# Calculated effective electron mass and band gap for crystals of space group R-3m

For 6 crystals of space group R-3m, we compute the effective electron mass and band gap with LAK, using VASP, and collect the results in the table below. Before these calculations, we relax the crystal structures with PBEsol.

| crystal | electron mass (mₑ) | band gap (eV) |
|---|---|---|
| CdPb3Te4 | 0.15 | 0.6 |
| ScGaN2 | 0.54 | 2.1 |
| GaInN2 | 0.27 | 1.5 |
| RbScO2 | 0.61 | 3.9 |
| Li4PCl | 0.43 | 1.3 |
| Al3GaAg4O8 | 0.48 | 2.0 |

Of all the crystals here, RbScO2 shows the largest effective electron mass, at 0.61 mₑ, while CdPb3Te4 shows the smallest effective electron mass, at 0.15 mₑ. Crystals with a larger band gap tend to have a larger effective electron mass as well. Compared with Li4PCl, GaInN2 goes against the trend. It has a larger band gap, 1.5 eV instead of 1.3 eV, and still its effective electron mass of 0.27 mₑ is smaller than the 0.43 mₑ of Li4PCl.